Results for crystals that contain oxygen: density, mean nearest-neighbour distance and band gap

For 13 crystals that contain oxygen, the density, mean nearest-neighbour distance and band gap were calculated with rMS-RPBEl using VASP, and the results are given below. The mean atomic mass was not a result of the calculations. It followed directly from the formula.

```
crystal                    density (g/cm³)  mean nearest-neighbour distance (Å)  band gap (eV)  mean atomic mass (u)
Zr2HfTiS6O2 (C2)                     3.817                               2.2136           1.02                 52.76
Bi2SeO2 (I4/mmm)                     9.290                               2.5307           0.52                105.79
Ca3SiO (Pm-3m)                       2.512                               2.5833           0.31                 32.86
Ca6SiSnO2 (P4/mmm)                   3.076                               2.6156           0.19                 41.93
Ca3SnO (Pm-3m)                       3.595                               2.6538           0.15                 50.99
CdHgO2 (P4/mmm)                     10.046                               2.4140           0.00                 86.25
HgO (rock salt)                     12.106                               2.4582           0.00                108.29
CdO (rock salt)                      7.832                               2.3877           0.00                 64.20
Sr3ZnO (Pm-3m)                       3.957                               2.8408           0.00                 68.85
GaIrO4 (I4_1md)                      8.536                               1.9471           0.00                 54.32
SrPbO3 (cubic perovskite)            7.163                               2.3278           0.00                 68.56
CdHg3O4 (Pm-3m)                     11.095                               2.4418           0.00                 97.27
SrVO3 (cubic perovskite)             5.287                               2.1029           0.00                 37.31
```

HgO had the highest density in the table (12.106 g/cm³), and Ca3SiO had the lowest density (2.512 g/cm³). A higher density generally went together with a higher mean atomic mass.

GaIrO4 was an exception when compared with Sr3ZnO. Its density was higher, 8.536 g/cm³ against 3.957 g/cm³, and yet its mean atomic mass was lower, 54.32 u against 68.85 u. Its volume per atom of 28.9 Å³, against 10.6 Å³ for GaIrO4, made Sr3ZnO the less dense crystal even though its atoms were heavier. SrVO3 and Zr2HfTiS6O2 formed a further exception: SrVO3 had the higher density of the two (5.287 g/cm³ against 3.817 g/cm³), yet its mean atomic mass of 37.31 u was lower than the 52.76 u of Zr2HfTiS6O2. Zr2HfTiS6O2 had heavier atoms than SrVO3, yet it was less dense. The reason was the volume per atom, which was 23.0 Å³ for Zr2HfTiS6O2 and 11.7 Å³ for SrVO3. The 3 crystals that contain mercury had a mean density of 11.082 g/cm³, the others one of 5.506 g/cm³.